**Calculated band gap and lattice parameter a for crystals of space group Pmm2 that contain mercury**

What follows is a table of band gap and lattice parameter a for 9 crystals of space group Pmm2 that contain mercury, computed with PBEsol in SIESTA. Unlike the other columns, the mean atomic mass is simply worked out from the formula and is not a computed result.

| crystal | band gap (eV) | mean atomic mass (u) | a (Å) |
|---|---|---|---|
| MgCdHg2Se4 | 0.3 | 107 | 4.36 |
| MgZnHg2Te4 | 0.5 | 125 | 4.56 |
| HgSnTeSe | 0.0 | 131 | 4.36 |
| MgCdHg2S4 | 0.8 | 83 | 4.17 |
| Cd2Hg2Te2SeS | 0.0 | 124 | 4.44 |
| AgAuHg2 | 0.0 | 177 | 3.00 |
| ZnBeHg2Te4 | 0.6 | 123 | 4.36 |
| MgCdHg2Te4 | 0.4 | 131 | 4.62 |
| CdHgTeSe | 0.0 | 130 | 4.49 |

The lattice parameter a is largest for MgCdHg2Te4 (4.62 Å) and smallest for AgAuHg2 (3.00 Å). Knowing the lattice parameter a of a crystal here tells you little about its mean atomic mass. Look at MgCdHg2S4 4.17 Å, MgCdHg2Se4 4.36 Å, MgCdHg2Te4 4.62 Å, where just one element goes down the periodic table within its group. The lattice parameter a increases throughout. Expect PBEsol band gaps to be smaller than what is measured, as is usually the case.